Below are the maximum zone-centre phonon frequency without LO shift, elastic constant C44 and bulk modulus of 19 crystals of three elements. All values were calculated with Stillinger-Weber using LAMMPS.

| crystal | max. phonon at Γ, no LO shift (cm⁻¹) | C44 (GPa) | bulk modulus (GPa) |
|---|---|---|---|
| HgZnTe2 (R3m) | 266 | 14 | 48.0 |
| Hg5Te3Se2 (R3m) | 205 | 14 | 45.6 |
| Zn2HgTe3 (P6_3mc) | 271 | 15 | 49.1 |
| Cd3Hg2Te5 (R3m) | 202 | 16 | 42.5 |
| Cd4HgTe5 (P3m1) | 204 | 17 | 42.6 |
| Hg3TeS2 (P3m1) | 338 | 18 | 55.8 |
| Hg2SeS (P3m1) | 339 | 19 | 59.5 |
| Hg2SeS (R3m) | 339 | 19 | 59.5 |
| Hg5Se2S3 (R3m) | 343 | 20 | 61.2 |
| HgCdSe2 (R3m) | 249 | 22 | 52.6 |
| ZnHg2S3 (P3m1) | 446 | 23 | 81.8 |
| Zn4TeSe3 (R3m) | 327 | 25 | 75.8 |
| Hg5TeS4 (I-4m2) | 345 | 26 | 61.5 |
| Zn6Se5S (P3m1) | 438 | 29 | 68.9 |
| Cd3TeS2 (P3m1) | 362 | 29 | 53.1 |
| ZnCdSe2 (P-4m2) | 315 | 31 | 59.4 |
| Zn3Te2S (I-4m2) | 414 | 32 | 76.5 |
| Cd5Hg2S7 (R3m) | 380 | 33 | 63.1 |
| Cd6SeS5 (P-4m2) | 381 | 44 | 59.7 |

Of all entries, ZnHg2S3 has the highest bulk modulus, at 81.8 GPa, and Cd3Hg2Te5 the lowest, at 42.5 GPa. Where the maximum zone-centre phonon frequency without LO shift is higher, the bulk modulus tends to be higher too. Not every pair follows this. For Cd3TeS2, the maximum zone-centre phonon frequency without LO shift is higher than for Zn4TeSe3 (362 cm⁻¹ against 327 cm⁻¹), but the bulk modulus is lower (53.1 GPa against 75.8 GPa). The 11 crystals that contain sulfur have a mean bulk modulus of 63.7 GPa, the others one of 52.0 GPa.